The minimum direct gap, density and lattice parameter a given here for 9 crystals with the rutile structure are calculated values (SCAN, VASP). Values of the mean atomic mass were obtained from the formula, not from the calculations.

| crystal | mean atomic mass (u) | minimum direct gap (eV) | density (g/cm³) | a (Å) |
|---|---|---|---|---|
| SiO2 | 20.03 | 6.478 | 4.3 | 4.178 |
| HfO2 | 70.16 | 4.436 | 9.5 | 4.802 |
| CaBr2 | 66.63 | 4.999 | 3.3 | 6.779 |
| SrBr2 | 82.48 | 5.082 | 3.5 | 7.095 |
| CaCl2 | 36.99 | 5.929 | 2.2 | 6.376 |
| SnO2 | 50.24 | 1.663 | 6.9 | 4.754 |
| PbBr2 | 122.34 | 2.973 | 5.4 | 7.072 |
| SnBr2 | 92.84 | 2.021 | 4.3 | 7.026 |
| MgCl2 | 31.74 | 5.589 | 2.4 | 5.906 |

For most pairs of crystals in the table, the one with the larger lattice parameter a also has the higher mean atomic mass. An exception is CaCl2: its lattice parameter a is larger than that of HfO2 (6.376 Å against 4.802 Å), yet its mean atomic mass is lower (36.99 u against 70.16 u). Among the listed crystals, the lattice parameter a is largest for SrBr2 (7.095 Å) and smallest for SiO2 (4.178 Å).